# Table of density of states near the Fermi level and surface energy for films with (001) faces

Here are 10 films with (001) faces with their density of states near the Fermi level and surface energy. The values come from r2SCAN calculations run in the unnamed code.

```
crystal	crystal structure	film	DOS within 0.2 eV of the Fermi level (states/eV per atom)	surface energy (J/m²)
Ag(001)	fcc	8.2 Å	0.26	0.99
TiAl4Mo(001)	C2/m	12.1 Å	0.37	1.78
NiSbS(001)	P2_13	11.7 Å	0.42	0.51
Al(001)	fcc	10.0 Å	0.44	1.11
NiSi(001)	Pnma	5.5 Å	0.58	2.02
NbNi4P2(001)	P4_2/mnm	8.8 Å	0.74	2.21
TiSe(001)	Pnma	9.4 Å	0.76	1.11
W(001)	bcc	11.1 Å	0.84	4.36
Ti2N(001)	rutile	7.6 Å	0.85	2.92
Ir(001)	fcc	7.7 Å	1.42	3.18
```

The highest surface energy belongs to W(001) (4.36 J/m²), the lowest to NiSbS(001) (0.51 J/m²). Surface energy and density of states near the Fermi level tend to move together here. The crystals with a higher surface energy mostly show a higher density of states near the Fermi level. NiSi(001) and TiSe(001) go against this. NiSi(001) has the higher surface energy of the two (2.02 J/m² against 1.11 J/m²), yet its density of states near the Fermi level is lower: 0.58 states/eV per atom against 0.76 states/eV per atom.